## On the volume per atom and longitudinal speed of sound of crystals of space group R3m

Calculations with PET-OMat-S in UPET gave the volume per atom and longitudinal speed of sound listed here for 16 crystals of space group R3m.

| crystal | volume per atom (Å³) | longitudinal speed of sound (km/s) |
|---|---|---|
| SiSn2Pb | 34.0 | 3.335 |
| Cd2TeS | 31.0 | 3.354 |
| AlIn3BiAs3 | 30.4 | 3.535 |
| Cd5Hg2S7 | 26.4 | 3.765 |
| Al5BiSb4 | 30.8 | 4.287 |
| MgCu3HgS5 | 20.2 | 4.288 |
| Mg3Cd2TeS4 | 26.1 | 4.499 |
| Ga7Sb2As2P3 | 24.2 | 4.708 |
| Al2Ga3SbAs4 | 24.9 | 4.856 |
| HfFe2MoSb2 | 17.8 | 4.883 |
| InBSbP | 22.3 | 4.893 |
| Si4Pb | 24.0 | 4.951 |
| GaAlAs2 | 23.7 | 5.177 |
| Si3Ge3SnC | 20.1 | 5.579 |
| Hf2Nb2N3 | 12.8 | 5.691 |
| TiCoNiSi3 | 13.8 | 6.792 |

On the whole, the volume per atom fell as the longitudinal speed of sound rose, though not in every case. A counterexample was Al2Ga3SbAs4 compared with MgCu3HgS5. Its longitudinal speed of sound of 4.856 km/s exceeded the 4.288 km/s of MgCu3HgS5, but its volume per atom of 24.9 Å³ was larger than the 20.2 Å³ of MgCu3HgS5.